# Calculated maximum gap near the Fermi level and maximum atomic spin moment of point defects in crystals that contain tin

The table lists maximum gap near the Fermi level and maximum atomic spin moment for 14 point defects in crystals that contain tin. All values were calculated with HSE06 in VASP. Before these calculations, all structures had been relaxed with PBE.

```
crystal,crystal structure,defect,max. gap near the Fermi level (eV),max. spin moment of an atom (μB)
GeSnP4O14,P1,25% Si,4.88,0.40
GeSnO4,Cmmm,"Ge vacancy, cell of 23 atoms",0.81,0.59
ScSnSe2I,I-4m2,"Al-doped, cell of 25 atoms",0.81,0.11
SnSe2,–,"Sn vacancy, sheet, cell of 35 atoms",1.10,0.39
SnSiO4,C222_1,"P-doped, cell of 24 atoms",2.72,0.39
HfSn3O8,Pmmm,"Sn vacancy (site 3 of 3), cell of 23 atoms",0.71,0.58
Sn3Se4S2,–,"Ga-doped, sheet, cell of 27 atoms",0.87,0.25
Zn2GeSnN4,Pc,12.5% C,0.69,0.32
SiGeSn4N8,Pm,25% Al,0.99,0.36
Mg4GeSnO8,P3m1,"Li-doped, cell of 28 atoms",3.61,0.25
Cs2SnCl6,Fm-3m,"Al-doped, cell of 36 atoms",3.33,0.13
GeSnSe4,I-4,"Ga-doped, +1.5% biaxial strain in the (001) plane, cell of 30 atoms",2.02,0.07
ZrSn2S6,–,"Sb-doped, sheet, cell of 27 atoms",0.76,0.15
Cs2SnI3Br3,Fmm2,16.7% S,2.00,0.38
```

GeSnP4O14 with 25% Si has the largest maximum gap near the Fermi level in the table, at 4.88 eV. Zn2GeSnN4 with 12.5% C has the smallest, at 0.69 eV. No clear link between the maximum atomic spin moment and the maximum gap near the Fermi level is seen here.